## Comparing maximum atomic spin moment, volume per atom and formation energy in crystals that contain cobalt

Using VASP with PBE, the maximum atomic spin moment, volume per atom and formation energy were calculated for 12 crystals that contain cobalt. The table below shows what came out. The mean atomic mass is given for reference. It follows from the formula and is not something the calculations produce.

```
crystal,structure,max. spin moment of an atom (μB),volume per atom (Å³),formation energy (eV/atom),mean atomic mass (u)
Ba2NbCoO6,P4/mmm,2.38,13.69,-2.39,52.2
LuCo3Pt2Sb,R-3m,1.42,15.64,-0.45,123.4
Zr4CoSb,P4/mcc,0.00,20.89,-0.39,90.9
LuCo4Ge2,P4_2/mnm,0.12,13.63,-0.38,79.4
LaCo3Si,P4/nmm,1.20,15.83,-0.29,68.8
Y3Co13Si2,P6/mmm,1.61,13.76,-0.27,60.5
TaNbCo4,F-43m,0.25,12.64,-0.19,84.9
Fe3Co,Cmmm,2.54,11.50,-0.01,56.6
MnCo4Ni3,P-4m2,3.03,11.11,0.00,58.3
Fe4Co3Ni3Pd2,P321,2.77,12.07,0.04,65.8
Fe2Co3Ni5,P4/mmm,2.81,11.30,0.09,58.2
CaBe3Co,Cmcm,0.00,13.33,0.21,25.2
```

For Ba2NbCoO6 the volume per atom is 13.69 Å³, and for LuCo4Ge2 it is 13.63 Å³, which is very close. The maximum atomic spin moment of the two is not close at all: 2.38 μB compared with 0.12 μB. Comparing any two crystals in the table, the one with the larger volume per atom will usually have the smaller maximum atomic spin moment. This is a general pattern rather than a rule without exceptions. We can see an exception when we compare LuCo3Pt2Sb with CaBe3Co. LuCo3Pt2Sb has the larger volume per atom (15.64 Å³ against 13.33 Å³), and yet its maximum atomic spin moment of 1.42 μB is larger than the 0.00 μB of CaBe3Co. We find another exception in Ba2NbCoO6 and TaNbCo4. Although the volume per atom is larger for Ba2NbCoO6 (13.69 Å³) than for TaNbCo4 (12.64 Å³), the maximum atomic spin moment of Ba2NbCoO6, 2.38 μB, is larger than that of TaNbCo4, which is 0.25 μB. On average, the maximum atomic spin moment is 2.87 μB for the 3 crystals that contain nickel and 1.06 μB for all the others.